The table below lists band gap, mean nearest-neighbour distance and density of states near the Fermi level for 6 crystals that contain sulfur, all calculated with vdW-DF-cx in VASP.

| crystal | band gap (eV) | mean nearest-neighbour distance (Å) | DOS within 0.2 eV of the Fermi level (states/eV per atom) |
|---|---|---|---|
| CdPbS2 (P4/mmm) | 0.0 | 2.84 | 0.15 |
| CdSnS2 (P4/mmm) | 0.0 | 2.79 | 0.18 |
| Zn2SeS (R-3m) | 0.0 | 2.57 | 0.23 |
| TiSeS (P3m1) | 0.0 | 2.45 | 0.25 |
| NbWS4 (P-6m2) | 0.0 | 2.44 | 0.42 |
| RhS2 (rutile) | 0.0 | 2.31 | 1.21 |

If you order the table by density of states near the Fermi level, you get the order by mean nearest-neighbour distance turned upside down, with no exceptions. For RhS2 the mean nearest-neighbour distance is 2.31 Å, the smallest in the set, whereas CdPbS2 reaches 2.84 Å, the largest.